### Data for silicon-doped crystals: distance to the site's neighbours, substitution energy, change in volume per atom and density of states near the Fermi level

Calculations with PBEsol in VASP were performed for 8 silicon-doped crystals, and the resulting distance to the site's neighbours, substitution energy, change in volume per atom and density of states near the Fermi level are collected in the table below.

```
crystal	crystal structure	defect	mean distance to neighbours (Å)	substitution energy (eV)	change in volume (%)	DOS within 0.4 eV of the Fermi level (states/eV per atom)
Li2Ga2InAs	P3m1	Si-doped, cell of 36 atoms	2.679	0.401	-0.413	0.27
Cr3Ga	Pm-3n	Si-doped, cell of 32 atoms	2.505	-1.298	-0.634	0.66
SrHfSb2	R-3m	Si-doped, cell of 28 atoms	2.940	1.033	-1.157	0.28
Cu3SbS4	I-42m	Si-doped, cell of 32 atoms	2.176	-1.714	-2.836	0.30
Cu3AsS4	P-43m	Si-doped, cell of 32 atoms	2.172	-1.821	-1.100	0.42
Hf3Al2WC2	P3m1	Si-doped, cell of 32 atoms	2.408	2.617	3.449	0.34
Cr2AlC	P6_3/mmc	Si-doped, cell of 32 atoms	2.691	-0.035	-0.845	0.86
TaBiSN2	P-6m2	Si-doped, cell of 30 atoms	1.735	-3.018	-1.747	0.12
```

- As a rule, the crystals with the larger distance to the site's neighbours are also those with the higher substitution energy.
- Si-doped Cr2AlC and Si-doped Hf3Al2WC2 run against this tendency. Although Si-doped Cr2AlC has the larger distance to the site's neighbours (2.691 Å, compared with 2.408 Å for Si-doped Hf3Al2WC2), its substitution energy of -0.035 eV is lower than the 2.617 eV of Si-doped Hf3Al2WC2.
- The largest distance to the site's neighbours in the table is found for Si-doped SrHfSb2 (2.940 Å), the smallest for Si-doped TaBiSN2 (1.735 Å).
- Averaged over the 3 crystals that contain sulfur, the distance to the site's neighbours is 2.028 Å, and averaged over the others, 2.645 Å.

Defect energies are for neutral defects, with atoms exchanged with the pure elements.